Maximum shift of a host atom and density of states near the Fermi level of point defects in crystals that contain nickel

The maximum shift of a host atom and density of states near the Fermi level below are computed values. We got them with r2SCAN in the unnamed code, for 10 point defects in crystals that contain nickel.

<table>
<tr><th>crystal</th><th>crystal structure</th><th>defect</th><th>max. shift of a host atom (Å)</th><th>DOS within 0.4 eV of the Fermi level (states/eV per atom)</th></tr>
<tr><td>TiNi5</td><td>F-43m</td><td>Ni-on-Ti antisite, cell of 24 atoms</td><td>0.01</td><td>1.250</td></tr>
<tr><td>Th2Ni17</td><td>P6_3/mmc</td><td>Ni vacancy (14-fold site), cell of 37 atoms</td><td>0.21</td><td>1.041</td></tr>
<tr><td>La2Ni2Sn</td><td>P4/mbm</td><td>Ni vacancy, cell of 29 atoms</td><td>0.21</td><td>0.701</td></tr>
<tr><td>SrNi2Ge</td><td>P6_3/mmc</td><td>Sr vacancy, cell of 31 atoms</td><td>0.15</td><td>0.584</td></tr>
<tr><td>ZrZn3Ni2</td><td>P6/mmm</td><td>Ni-on-Zn antisite, cell of 36 atoms</td><td>0.06</td><td>0.578</td></tr>
<tr><td>AlNi</td><td>CsCl type</td><td>Ni-on-Al antisite, cell of 32 atoms</td><td>0.05</td><td>0.463</td></tr>
<tr><td>SrZrNi4P4</td><td>C2/m</td><td>Ni-on-P antisite (site 1 of 2), cell of 30 atoms</td><td>0.16</td><td>0.449</td></tr>
<tr><td>Ni7PdSi4Ge4</td><td>Pm</td><td>Pd-on-Ge antisite (next to 6 Ni and 2 Si), cell of 32 atoms</td><td>0.22</td><td>0.303</td></tr>
<tr><td>CoNiPt2Si4</td><td>Pm</td><td>Co-on-Pt antisite (next to 2 Co, 2 Pt and 6 Si), cell of 32 atoms</td><td>0.15</td><td>0.258</td></tr>
<tr><td>Co3NiSi8</td><td>Cmmm</td><td>Co vacancy (site 1 of 2), cell of 23 atoms</td><td>0.04</td><td>0.242</td></tr>
</table>

The maximum shift of a host atom doesn't tell you much about the density of states near the Fermi level here. They aren't related in any clear way. The maximum shift of a host atom runs from 0.01 Å for the Ni-on-Ti antisite in TiNi5 up to 0.22 Å for the Pd-on-Ge antisite in Ni7PdSi4Ge4.